### Data on density and mean nearest-neighbour distance for crystals that contain silver

This table contains calculated density and mean nearest-neighbour distance for 9 crystals that contain silver. Method: MACE-MPA-0. Program: MACE 0.3.16. Mean atomic mass: obtained from the formula, not computed.

| crystal | structure | density (g/cm³) | mean nearest-neighbour distance (Å) | mean atomic mass (u) |
|---|---|---|---|---|
| CuAgGeO3 | Pmm2 | 6.03 | 1.9211 | 49 |
| LiCdAgSiS4 | I-4 | 3.62 | 2.2959 | 48 |
| TaAgS2 | P6_3mc | 7.63 | 2.4832 | 88 |
| AlAgPt2Mo12 | P2/m | 11.05 | 2.5356 | 105 |
| Co2Ag5Pd2Sn3 | P3m1 | 9.76 | 2.6787 | 102 |
| Ba2CoAgAs2 | Pmm2 | 6.10 | 2.7731 | 99 |
| Y2CoAgBi2 | R3m | 8.53 | 2.7849 | 127 |
| AgTe | Pnma | 7.09 | 2.8508 | 118 |
| Ti3Ag | Cu3Au type | 6.10 | 2.8927 | 63 |

Across the table, the density ranges from 3.62 g/cm³ for LiCdAgSiS4 to 11.05 g/cm³ for AlAgPt2Mo12. The table shows a tendency for the density to be higher in crystals whose mean atomic mass is higher. An exception is Y2CoAgBi2: its mean atomic mass is higher than that of AlAgPt2Mo12 (127 u against 105 u), but its density is lower (8.53 g/cm³ against 11.05 g/cm³). That Y2CoAgBi2 is less dense than AlAgPt2Mo12 despite heavier atoms is due to the volume per atom, which is 24.75 Å³ in Y2CoAgBi2 and 15.75 Å³ in AlAgPt2Mo12.